The following values of mean nearest-neighbour distance and surface energy were obtained by calculation for 9 films that contain oxygen. All calculations used MACE-MPA-0 as implemented in MACE.

| crystal | crystal structure | film | mean nearest-neighbour distance (Å) | surface energy (J/m²) |
|---|---|---|---|---|
| Na2SO4(010) | Fddd | 4.9 Å | 1.743 | 0.331 |
| NbAlO4(010) | Pbcn | 5.6 Å | 1.817 | 0.558 |
| CoCuO4(100) | Cmmm | 12.1 Å | 1.844 | 0.627 |
| WO3(11-20) | P6/mmm | 5.0 Å | 1.858 | 1.502 |
| Cu2O(311) | Pn-3m | 7.6 Å | 1.860 | 0.933 |
| MgO(110) | zinc blende | 11.4 Å | 1.955 | 1.376 |
| HfTa2O6(11-20) | P-3m1 | 7.2 Å | 1.985 | 0.359 |
| ZrTiO4(001) | P2_1 | 15.4 Å | 1.986 | 2.083 |
| Mg3ZnO4(11-20) | R-3m | 4.5 Å | 2.069 | 1.939 |

In general, the surface energy is higher where the mean nearest-neighbour distance is larger. Compared with WO3(11-20), HfTa2O6(11-20) has a larger mean nearest-neighbour distance, 1.985 Å against 1.858 Å. Its surface energy, however, is lower: 0.359 J/m² against 1.502 J/m². A nearly equal mean nearest-neighbour distance (1.985 Å for HfTa2O6(11-20), 1.986 Å for ZrTiO4(001)) does not bring an equal surface energy here: the values are 0.359 J/m² and 2.083 J/m².